Below are the estimated Vickers hardness, density and transverse speed of sound of 7 crystals that contain arsenic. Each value was computed with r2SCAN in VASP.

| crystal | structure | estimated Vickers hardness (GPa) | density (g/cm³) | transverse speed of sound (km/s) |
|---|---|---|---|---|
| In6AsN5 | P31m | 7 | 6.7 | 2.696 |
| In2SbAs | Pmn2_1 | 4 | 5.6 | 2.115 |
| Ga5BAs6 | P3m1 | 8 | 5.3 | 3.098 |
| Al2AsP | Pmn2_1 | 7 | 3.1 | 3.983 |
| Al4SbAs3 | P-43m | 6 | 3.9 | 3.270 |
| In4Sb3As | P-43m | 3 | 5.6 | 2.018 |
| Al3AsPN | P3m1 | 7 | 3.2 | 3.803 |

As a rule, a higher density goes with a lower transverse speed of sound, though not in every case. Compare In6AsN5 (density 6.7 g/cm³, transverse speed of sound 2.696 km/s) with In4Sb3As (density 5.6 g/cm³, transverse speed of sound 2.018 km/s). The density is higher for In6AsN5, but the transverse speed of sound is higher, contrary to the tendency. The 3 crystals that contain aluminium have a mean density of 3.4 g/cm³. For the others the mean is 5.8 g/cm³.